Crystals that contain silver: calculated band gaps

Using VASP 6.6.1 with PBE+D3, band gaps were calculated for 14 crystals that contain silver. The table gives the results. Before these calculations, all structures had been relaxed using PBE. The mean atomic mass is not a calculated result. It follows directly from the formula. Measured band gaps are usually larger than those from PBE+D3.

| crystal | mean atomic mass (u) | band gap (eV) |
|---|---|---|
| LaAgO2 (R-3m) | 70 | 2.874 |
| Na4AgCl5 (Immm) | 38 | 2.684 |
| Na3Ag2Cl5 (C2/m) | 46 | 2.487 |
| Na5AgF6 (P2/m) | 28 | 2.453 |
| AgAuAs2O6 (C2/c) | 55 | 1.705 |
| AgAu3As4O12 (C2) | 60 | 1.542 |
| Ag2SnF6 (P-31m) | 50 | 1.185 |
| RbAgAu6S4 (Cm) | 125 | 0.966 |
| In2AgS4 (I4/mmm) | 67 | 0.000 |
| In3Cu2Ag5 (Pm) | 101 | 0.000 |
| InAg (P4mm) | 111 | 0.000 |
| InAg (CsCl type) | 111 | 0.000 |
| InAg (R-3m) | 111 | 0.000 |
| Ag6SnBi (Pmm2) | 122 | 0.000 |

Broadly, where the band gap is larger, the mean atomic mass is lower. Compare LaAgO2 with Ag2SnF6. The band gap of LaAgO2 is 2.874 eV, that of Ag2SnF6 1.185 eV, and yet the mean atomic mass of LaAgO2 (70 u) is higher than that of Ag2SnF6 (50 u). Mean band gap: 2.541 eV for the 3 crystals that contain sodium, 0.752 eV for all others.